I ran PET-OMat-S calculations in UPET 0.3.1 for 10 point defects in crystals that contain vanadium, and the table below gives the distance to the site's neighbours and change in volume per atom that came out of them.

| crystal | crystal structure | defect | mean distance to neighbours (Å) | change in volume (%) |
|---|---|---|---|---|
| VGe3 | Pm-3n | 8.33% Si | 2.917 | −1.31 |
| V2Mn2O7 | C2/m | 16.7% Ti | 1.849 | −0.13 |
| Hf5VC2N4 | Cm | Ta-doped, cell of 36 atoms | 2.241 | −0.12 |
| TaVO5 | P2_1/m | 5% N | 1.629 | 0.10 |
| V6GaSi | Pm-3 | As-doped, cell of 32 atoms | 2.671 | 0.35 |
| KVH3 | cubic perovskite | Mo-doped, cell of 40 atoms | 1.935 | 0.61 |
| Hf2TiVN4 | Cmmm | 25% Zr | 2.225 | 0.63 |
| Ba3V2O8 | R-3m | Ti-doped, cell of 26 atoms | 1.823 | 1.04 |
| VGaC2 | Cm | Hg-doped, cell of 40 atoms | 2.302 | 1.53 |
| Ti3VO8 | Cmmm | Bi-doped, cell of 24 atoms | 2.278 | 6.61 |

I looked for a link between the distance to the site's neighbours and the change in volume per atom, but within this table there is none that stands out. The largest change in volume per atom belongs to Bi-doped Ti3VO8 and the smallest change in volume per atom belongs to VGe3 with 8.33% Si, with values of 6.61 % and −1.31 %.